For 9 crystals that contain tin we compute the density, effective hole mass, volume per atom and band gap with r2SCAN+D3(BJ), using VASP, and collect the results in the table below.

| crystal | structure | density (g/cm³) | hole mass (mₑ) | volume per atom (Å³) | band gap (eV) |
|---|---|---|---|---|---|
| Hf2SnSe4S2 | Cm | 6.38 | 0.5 | 24.749 | 0.76 |
| GeSn2Se6 | P-31m | 5.73 | 0.4 | 25.250 | 0.63 |
| Sn3Se4S2 | P3m1 | 5.40 | 0.6 | 25.154 | 0.96 |
| PtSn2S6 | C2/m | 5.34 | 0.8 | 21.600 | 1.54 |
| MgSnO2 | P4/nmm | 5.07 | 0.7 | 14.339 | 1.74 |
| HfSn2S6 | P-3m1 | 4.94 | 1.1 | 22.699 | 1.50 |
| MgSnO2 | Imma | 4.47 | 0.5 | 16.247 | 2.01 |
| ZrSn3S8 | C2/m | 4.23 | 0.7 | 23.035 | 0.85 |
| FeSn2C6N6 | P-3 | 3.19 | 2.5 | 15.576 | 3.77 |

Among these crystals, Hf2SnSe4S2 has the highest density, 6.38 g/cm³, and FeSn2C6N6 the lowest, 3.19 g/cm³. The table shows a general tendency for the band gap to drop as the density grows. PtSn2S6 and ZrSn3S8 depart from the trend. With a density of 5.34 g/cm³, PtSn2S6 exceeds ZrSn3S8 (4.23 g/cm³), yet the band gap of PtSn2S6, 1.54 eV, is larger than that of ZrSn3S8, 0.85 eV. A mean density of 5.84 g/cm³ characterizes the 3 crystals that contain selenium, compared with 4.54 g/cm³ for the others.